## Ionisation energy, surface energy and mean nearest-neighbour distance of films that contain fluorine, calculated

Scope: 9 films that contain fluorine. Quantities: ionisation energy, surface energy and mean nearest-neighbour distance. All were calculated with PBEsol in SIESTA.

| crystal | crystal structure | film | ionisation energy (eV) | surface energy (J/m²) | mean nearest-neighbour distance (Å) |
|---|---|---|---|---|---|
| MgF2(100) | rutile | 9.3 Å | 9.094 | 0.886 | 1.9715 |
| MgZnF4(100) | P-42_1m | 9.5 Å | 8.635 | 0.799 | 1.9803 |
| CdF2(110) | fluorite | 9.7 Å | 7.210 | 0.710 | 2.2978 |
| NaF(001) | rock salt | 13.9 Å | 6.689 | 0.339 | 2.3190 |
| SrF2(311) | fluorite | 10.6 Å | 6.610 | 1.014 | 2.3657 |
| BaSrF4(11-20) | R-3m | 8.6 Å | 6.063 | 0.606 | 2.4659 |
| KF(001) | rock salt | 10.8 Å | 5.797 | 0.262 | 2.6151 |
| CaHfO2F2(11-20) | R3m | 7.4 Å | 5.573 | 0.896 | 2.0731 |
| CsNaF2(11-20) | R-3m | 9.5 Å | 4.965 | 0.287 | 2.4161 |

The mean nearest-neighbour distance ranges from 1.9715 Å for MgF2(100) to 2.6151 Å for KF(001). Crystals with a higher ionisation energy mostly have a smaller mean nearest-neighbour distance. An exception: SrF2(311) has a higher ionisation energy than CaHfO2F2(11-20) (6.610 eV, 5.573 eV), but a larger mean nearest-neighbour distance (2.3657 Å, 2.0731 Å).